Results for crystals of the CsCl type that contain ruthenium: Grüneisen parameter and elastic constant C12

The table lists the Grüneisen parameter and elastic constant C12 of 7 crystals of the CsCl type that contain ruthenium, as calculated at the PET-OMAD-S level with UPET 0.3.1.

```json
[
  {"crystal": "LuRu", "Grüneisen parameter at 300 K": 1.752, "C12 (GPa)": 87.90},
  {"crystal": "ScRu", "Grüneisen parameter at 300 K": 1.555, "C12 (GPa)": 98.07},
  {"crystal": "HfRu", "Grüneisen parameter at 300 K": 1.659, "C12 (GPa)": 107.89},
  {"crystal": "TiRu", "Grüneisen parameter at 300 K": 1.793, "C12 (GPa)": 110.91},
  {"crystal": "RuSi", "Grüneisen parameter at 300 K": 2.422, "C12 (GPa)": 146.75},
  {"crystal": "AlRu", "Grüneisen parameter at 300 K": 1.810, "C12 (GPa)": 157.15},
  {"crystal": "GaRu", "Grüneisen parameter at 300 K": 2.227, "C12 (GPa)": 161.24}
]
```

Among the crystals listed, the elastic constant C12 is highest for GaRu, at 161.24 GPa, and lowest for LuRu, at 87.90 GPa. The elastic constant C12 and the Grüneisen parameter are found to rise together in most cases. Not every pair fits. For ScRu the elastic constant C12 is 98.07 GPa and the Grüneisen parameter is 1.555. For LuRu they are 87.90 GPa and 1.752. The Grüneisen parameter of ScRu is smaller, although its elastic constant C12 is higher.